Results for films that contain gallium: surface energy and mean nearest-neighbour distance

The surface energy and mean nearest-neighbour distance given here for 14 films that contain gallium were obtained by calculation, with SevenNet-l3i5 as the method and SevenNet as the code.

```
crystal           crystal structure    film  surface energy (J/m²)  mean nearest-neighbour distance (Å)
NaLiGa2Te4(100)                 I-4  16.9 Å                   0.29                                2.695
GaTlAsP(11-20)                  R3m   4.1 Å                   0.34                                2.425
AlGaSbP(11-20)                  R3m   4.1 Å                   0.41                                2.400
Ga6As5P(010)                     Cm  12.1 Å                   0.53                                2.422
GaAlAs2(11-20)                 P3m1  12.0 Å                   0.56                                2.457
Al2Ga3P5(11-20)                 R3m   3.9 Å                   0.65                                2.316
Ga5AsP4(010)                     Cm   7.8 Å                   0.67                                2.354
AlGa4AsP4(11-20)                R3m   5.8 Å                   0.75                                2.364
AlGa4P5(100)                   Imm2   5.8 Å                   0.80                                2.354
Al2Ga3AsP4(100)                Imm2   5.9 Å                   0.80                                2.363
Ga2Ge2O7(001)                  C2/c  13.9 Å                   0.84                                1.775
AlGaCu2O4(11-20)              P-3m1   7.3 Å                   1.02                                1.861
ScGaO3(11-20)                   R-3   5.2 Å                   1.20                                1.939
GaN(110)                zinc blende   9.5 Å                   1.66                                1.923
```

- Looking at the mean nearest-neighbour distance column, NaLiGa2Te4(100) stands at the top with 2.695 Å, whereas Ga2Ge2O7(001), at 1.775 Å, has the smallest mean nearest-neighbour distance of the table.
- The two properties tend to move in opposite directions: where the mean nearest-neighbour distance is larger, the surface energy is usually lower.
- The tendency does not hold for Al2Ga3AsP4(100) and Al2Ga3P5(11-20). Here the crystal with the larger mean nearest-neighbour distance is Al2Ga3AsP4(100) (2.363 Å against 2.316 Å), but the surface energy of Al2Ga3AsP4(100) (0.80 J/m²) is higher than that of Al2Ga3P5(11-20) (0.65 J/m²).
- Likewise, GaAlAs2(11-20) has a larger mean nearest-neighbour distance than AlGaSbP(11-20) (2.457 Å against 2.400 Å), and still the surface energy of GaAlAs2(11-20) is higher, with 0.56 J/m² compared with 0.41 J/m².